For 16 crystals that contain magnesium, the band gap on the k-point mesh, maximum atomic spin moment and formation energy given here were calculated with PBE+U, using VASP 6.6.1. Zero stands for any gap under 0.1 eV.

| crystal | gap on the k-point mesh (eV) | max. spin moment of an atom (μB) | formation energy (eV/atom) |
|---|---|---|---|
| MgMn3Zn4O8 (Cm) | 0.29 | 4.5 | -1.996 |
| MgVCuF6 (P-31c) | 0.11 | 2.0 | -2.913 |
| Li2MgCr3O8 (R-3m) | 1.13 | 2.2 | -2.296 |
| Mg4FeO5 (C2/m) | 2.88 | 3.7 | -2.754 |
| MgMnPdO4 (Imma) | 0.51 | 4.5 | -1.890 |
| GdMg4Zn2Al6 (Immm) | 0.00 | 7.0 | -0.043 |
| EuMgAl3Co (Pmma) | 0.00 | 6.7 | -0.290 |
| MgZr2MnO6 (R3) | 3.60 | 4.6 | -3.322 |
| EuYMg2Ni8 (R3m) | 0.00 | 6.7 | -0.264 |
| Mg2Co2Ir2O9 (P-3c1) | 0.00 | 2.4 | -1.700 |
| MgFe5O8 (Imm2) | 1.70 | 4.3 | -1.886 |
| Sr2Mg2MnF10 (C2/m) | 4.48 | 4.7 | -3.774 |
| Mg4Cr2O7 (Cmce) | 2.65 | 2.9 | -2.552 |
| Gd13Mg7Co4 (R3m) | 0.00 | 7.1 | -0.106 |
| Eu4MgSi2N6 (Fddd) | 0.86 | 6.7 | -1.210 |
| MgFe3Hg3O8 (C2/m) | 0.00 | 4.2 | -1.210 |

Taken as a whole, the table shows a tendency for the formation energy to be lower in crystals whose band gap on the k-point mesh is larger. MgFe5O8 goes against this trend. Its band gap on the k-point mesh is larger than that of MgVCuF6, 1.70 eV against 0.11 eV. Yet its formation energy is higher, -1.886 eV/atom against -2.913 eV/atom. Among the 3 crystals that contain europium, the formation energy averages -0.588 eV/atom, while the others average -2.034 eV/atom. GdMg4Zn2Al6 shows the highest formation energy in the table (-0.043 eV/atom), while the lowest belongs to Sr2Mg2MnF10 (-3.774 eV/atom). The calculations say nothing about whether all of these crystals can be made. A number of them are known only in theory.